# Computed values of lattice parameter a, formation energy and density across crystals of space group Pm-3n that contain molybdenum

The table below lists the lattice parameter a, formation energy and density of 9 crystals of space group Pm-3n that contain molybdenum, calculated with MACE-MPA-0 in MACE. The mean atomic mass listed in the table is not a result of the calculations but follows directly from the chemical formula.

```json
[
  {"crystal": "Mo3Si", "mean atomic mass (u)": 79, "a (Å)": 4.926, "formation energy (eV/atom)": -0.320, "density (g/cm³)": 8.780},
  {"crystal": "Mo3Ge", "mean atomic mass (u)": 90, "a (Å)": 4.968, "formation energy (eV/atom)": -0.156, "density (g/cm³)": 9.765},
  {"crystal": "AlMo3", "mean atomic mass (u)": 79, "a (Å)": 4.968, "formation energy (eV/atom)": -0.245, "density (g/cm³)": 8.526},
  {"crystal": "GaMo3", "mean atomic mass (u)": 89, "a (Å)": 4.971, "formation energy (eV/atom)": -0.172, "density (g/cm³)": 9.665},
  {"crystal": "PtMo3", "mean atomic mass (u)": 121, "a (Å)": 5.012, "formation energy (eV/atom)": -0.126, "density (g/cm³)": 12.736},
  {"crystal": "TiMo3", "mean atomic mass (u)": 84, "a (Å)": 5.025, "formation energy (eV/atom)": 0.034, "density (g/cm³)": 8.789},
  {"crystal": "TaMo3", "mean atomic mass (u)": 117, "a (Å)": 5.097, "formation energy (eV/atom)": 0.074, "density (g/cm³)": 11.755},
  {"crystal": "Mo3Sn", "mean atomic mass (u)": 102, "a (Å)": 5.104, "formation energy (eV/atom)": 0.044, "density (g/cm³)": 10.155},
  {"crystal": "NbMo3", "mean atomic mass (u)": 95, "a (Å)": 5.142, "formation energy (eV/atom)": 0.164, "density (g/cm³)": 9.302}
]
```

There is a general tendency for the lattice parameter a to be larger in crystals with a higher formation energy. Not every pair follows the trend, however. Mo3Ge has a higher formation energy than GaMo3, with -0.156 eV/atom compared with -0.172 eV/atom, but its lattice parameter a of 4.968 Å is smaller than the 4.971 Å of GaMo3. At the two ends of the range in lattice parameter a are Mo3Si, with 4.926 Å, and NbMo3, with 5.142 Å.